### A table of maximum zone-centre phonon frequency without LO shift, mean nearest-neighbour distance and minimum optical phonon frequency for crystals that contain indium

This table gives calculated values of maximum zone-centre phonon frequency without LO shift, mean nearest-neighbour distance and minimum optical phonon frequency for 12 crystals that contain indium. The calculations were done with PET-OMat-S+D3(BJ) in UPET. The mean atomic mass in the table is not a result of the calculations. It follows directly from the chemical formula.

| crystal | structure | max. phonon at Γ, no LO shift (cm⁻¹) | mean atomic mass (u) | mean nearest-neighbour distance (Å) | min. optical phonon at Γ (cm⁻¹) |
|---|---|---|---|---|---|
| InB5P3N3 | Amm2 | 1616.7 | 25 | 1.646 | -250.6 |
| InBAsN | Amm2 | 1371.5 | 54 | 1.730 | 123.6 |
| InBrO | Pmmn | 603.8 | 70 | 2.333 | 43.4 |
| Al2Ga5InP8 | Cm | 458.2 | 48 | 2.366 | 49.5 |
| Ga2In4As3P3 | Cm | 331.9 | 76 | 2.492 | 39.4 |
| CuInS2 | P-4m2 | 305.8 | 61 | 2.342 | 58.9 |
| AlIn2Sb3 | Imm2 | 300.5 | 104 | 2.721 | 38.9 |
| ScInSe3 | P3m1 | 265.0 | 79 | 2.603 | 28.1 |
| In2TeSe | P3m1 | 207.8 | 109 | 2.756 | 19.6 |
| GaIn2Sb3 | Cmc2_1 | 207.5 | 111 | 2.715 | 29.9 |
| NaInSe2 | R-3m | 205.1 | 74 | 2.826 | 94.8 |
| In2Bi2Te3Se3 | Cm | 185.9 | 127 | 2.785 | -51.0 |

The maximum zone-centre phonon frequency without LO shift ranges from 185.9 cm⁻¹ for In2Bi2Te3Se3 up to 1616.7 cm⁻¹ for InB5P3N3. The mean nearest-neighbour distance and the maximum zone-centre phonon frequency without LO shift tend to move in opposite directions in this table, although not without exception. Compared with CuInS2, Al2Ga5InP8 has the larger mean nearest-neighbour distance (2.366 Å against 2.342 Å), yet its maximum zone-centre phonon frequency without LO shift of 458.2 cm⁻¹ is higher than the 305.8 cm⁻¹ of CuInS2. The mean maximum zone-centre phonon frequency without LO shift is 215.9 cm⁻¹ for the 4 crystals that contain selenium, and 649.5 cm⁻¹ for those that do not.

If you spot a negative frequency among the phonons below, do not treat it as an ordinary number. It marks an imaginary frequency, which shows that this arrangement of atoms is not stable.